For 7 crystals of space group Immm that contain oxygen I computed the band gaps with PW91 in FLEUR. The table gives the results. The calculations start from structures previously relaxed with PBE. Only the mean atomic mass is not a calculated quantity here, since it follows from the formula.

```
crystal,mean atomic mass (u),band gap (eV)
SiGe3O8,31.2,2.07
GeSn3O8,46.4,0.62
Mg2ZnO3,27.0,2.73
La3Sn2N3O4,63.3,1.13
Pt2RhIrO8,67.8,0.00
Li2PdO2,30.5,1.18
La3Ge2N3O4,55.7,0.27
```

The largest band gap I found is that of Mg2ZnO3 (2.73 eV). The smallest band gap is that of Pt2RhIrO8 (0.00 eV). The mean atomic mass and the band gap tend to run against each other: a higher mean atomic mass mostly comes with a smaller band gap. An exception to this tendency: SiGe3O8 has a mean atomic mass of 31.2 u, above the 30.5 u of Li2PdO2, but its band gap (2.07 eV) is larger than that of Li2PdO2 (1.18 eV).